**Results for films that contain tin: surface energy and mean nearest-neighbour distance**

Below are the surface energy and mean nearest-neighbour distance of 12 films that contain tin, all calculated with MACE-MPA-0+D3(BJ) in MACE.

```
crystal,crystal structure,film,surface energy (J/m²),mean nearest-neighbour distance (Å)
MgSnO3(11-20),R-3,10.5 Å,1.84,2.02
Ge2SnN4(010),P2_1/m,6.4 Å,1.69,1.83
Sr2HfSnO6(100),I4/m,8.5 Å,1.53,2.12
SnSiO4(010),Cmmm,16.1 Å,1.52,1.85
SnO2(110),rutile,10.1 Å,1.44,2.04
HfSnO4(010),Cmmm,10.2 Å,1.43,2.03
SiSnC2(10-10),P6_3mc,8.7 Å,1.41,1.93
SrSnO3(100),Pnma,5.8 Å,1.29,2.11
SnSO(001),P2_13,8.6 Å,1.22,2.15
CdSnO3(100),C2/m,11.6 Å,0.85,2.09
Si3Ge6SnPb2(10-10),P31m,12.4 Å,0.69,2.49
SnS2(001),Fd-3m,10.3 Å,0.58,2.53
```

On the whole, the mean nearest-neighbour distance falls as the surface energy rises in this table. Sr2HfSnO6(100) doesn't follow this. Its surface energy is higher than that of SiSnC2(10-10) (1.53 J/m² against 1.41 J/m²), yet its mean nearest-neighbour distance, 2.12 Å, is larger than the 1.93 Å of SiSnC2(10-10). Of all the crystals here, MgSnO3(11-20) has the highest surface energy (1.84 J/m²) and SnS2(001) the lowest (0.58 J/m²).